# Table of bulk modulus and elastic constant C11 for crystals of space group R3m

Calculations with SevenNet-l3i5 in SevenNet give the bulk modulus and elastic constant C11 listed below for 15 crystals of space group R3m.

```
crystal       bulk modulus (GPa)  C11 (GPa)
AlBP2                     101.01        153
TiCrCoNiSb2               118.98        176
Mg3AlInO6                 132.03        207
TiZnSeC                    46.10         72
TiNbSiC                   157.06        238
Ti2Ta5SiC6                242.00        411
MgZnSe2                    47.34         74
MgGaInO4                  143.17        216
Zr2Hf3C4N                 232.22        428
Mg2PI                      25.54         60
TiTaSiC                   162.70        241
TaMoSiC                   192.35        254
Ga2In3Sb3As2               40.25         61
BaTiO3                     94.49        214
Sn4TeS7                    32.39         52
```

The highest elastic constant C11 in the table belongs to Zr2Hf3C4N, at 428 GPa, and the lowest to Sn4TeS7, at 52 GPa. In most cases, the crystals with a higher bulk modulus are also those with a higher elastic constant C11. The tendency does not hold for every pair. For TiCrCoNiSb2, the bulk modulus is higher than for BaTiO3 (118.98 GPa and 94.49 GPa), but the elastic constant C11 is lower (176 GPa and 214 GPa). Averaged over the 3 crystals that contain tantalum, the elastic constant C11 is 302 GPa. For the remaining crystals the mean is 163 GPa.